Here are 17 crystals that contain germanium with their minimum direct gaps. The values were calculated with rSCAN, using GPAW. The structures were not relaxed with the same method. That step had been done with r2SCAN beforehand. The mean atomic mass is not a result of the calculations. It follows directly from the formula.

<table>
<tr><th>crystal</th><th>minimum direct gap (eV)</th><th>mean atomic mass (u)</th></tr>
<tr><td>GeF3 (Fm-3m)</td><td>4.8</td><td>32</td></tr>
<tr><td>Zr2Hf4SiGeO16 (P-4m2)</td><td>4.5</td><td>52</td></tr>
<tr><td>Si2GeSnO8 (C2)</td><td>4.1</td><td>31</td></tr>
<tr><td>TiGeO3 (Amm2)</td><td>2.5</td><td>34</td></tr>
<tr><td>ZrHfGe2O6 (P4mm)</td><td>2.2</td><td>51</td></tr>
<tr><td>Li2MgGeSe4 (I-42m)</td><td>2.1</td><td>53</td></tr>
<tr><td>Mg2Ge (antifluorite)</td><td>1.7</td><td>40</td></tr>
<tr><td>CdGeP2 (I-42d)</td><td>1.2</td><td>62</td></tr>
<tr><td>Ge3Sn3N8 (P-6)</td><td>1.2</td><td>49</td></tr>
<tr><td>SiGe2 (P3m1)</td><td>1.1</td><td>58</td></tr>
<tr><td>SrGaGeH (P3m1)</td><td>1.0</td><td>58</td></tr>
<tr><td>Si7Ge (Amm2)</td><td>0.9</td><td>34</td></tr>
<tr><td>SiGe2 (Pm)</td><td>0.8</td><td>58</td></tr>
<tr><td>Si4GeSn (P3m1)</td><td>0.6</td><td>51</td></tr>
<tr><td>MgCu2GeSe4 (I-42m)</td><td>0.4</td><td>67</td></tr>
<tr><td>Si3Ge4Sn (Cm)</td><td>0.2</td><td>62</td></tr>
<tr><td>SiGe7 (Cm)</td><td>0.2</td><td>67</td></tr>
</table>

There is a tendency for a higher mean atomic mass to go with a smaller minimum direct gap. It is a tendency, not a strict rule. The tendency does not hold for Li2MgGeSe4 and Si7Ge. Although Li2MgGeSe4 has a higher mean atomic mass (53 u against 34 u), its minimum direct gap (2.1 eV) is larger than that of Si7Ge (0.9 eV). Among the 4 crystals that contain oxygen, the minimum direct gap averages 3.3 eV, while the other crystals average 1.2 eV. With a mean atomic mass of 52 u, Zr2Hf4SiGeO16 is very close to Li2MgGeSe4 at 53 u. Even so, the minimum direct gap of Zr2Hf4SiGeO16 is 4.5 eV, clearly apart from the 2.1 eV of Li2MgGeSe4.